Oxygen vacancies: computed outward shift of the neighbours and maximum shift of a host atom

Listed below are the outward shift of the neighbours and maximum shift of a host atom of 12 oxygen vacancies. The values were calculated with MACE 0.3.16 at the MACE-MPA-0 level.

| crystal | crystal structure | defect | mean outward shift of neighbours (Å) | max. shift of a host atom (Å) |
|---|---|---|---|---|
| MgO | rock salt | O vacancy, cell of 31 atoms | 0.0 | 0.010 |
| Mg3Zn2O5 | R-3m | O vacancy (next to 6 Mg), cell of 39 atoms | 0.0 | 0.028 |
| BaSr2Ti3O9 | P-3m1 | O vacancy (site 2 of 2), cell of 29 atoms | 0.2 | 0.185 |
| TiIr2WO8 | Immm | O vacancy (next to 2 Ir and 1 Ti), cell of 23 atoms | 0.0 | 0.191 |
| LaYO3 | Cm | O vacancy (site 1 of 9), cell of 29 atoms | 0.1 | 0.297 |
| MgZn2O3 | R3 | O vacancy (site 1 of 4), cell of 23 atoms | −0.2 | 0.301 |
| Be4TeO7 | F-43m | O vacancy (4-fold site), cell of 47 atoms | 0.3 | 0.303 |
| BaTiB2O6 | R-3 | O vacancy, cell of 29 atoms | 0.3 | 0.340 |
| NbPbO3 | cubic perovskite | O vacancy, cell of 39 atoms | 0.0 | 0.356 |
| LaYTa2O8 | C2 | O vacancy (site 1 of 4), cell of 23 atoms | 0.0 | 0.406 |
| SnSiO4 | P-42_1m | O vacancy (3-fold site), cell of 23 atoms | 0.0 | 0.550 |
| Ba2TaFeO6 | P4/mmm | O vacancy (next to 2 Ta), cell of 29 atoms | 0.0 | 2.593 |

The maximum shifts of a host atom range from 0.010 Å for the O vacancy in MgO to 2.593 Å for the O vacancy in Ba2TaFeO6. The maximum shift of a host atom and the outward shift of the neighbours of the listed crystals do not appear to be correlated in any clear way. The O vacancy in LaYO3 and the O vacancy in MgZn2O3 have nearly the same maximum shift of a host atom (0.297 Å and 0.301 Å) but clearly different outward shifts of the neighbours (0.1 Å and −0.2 Å).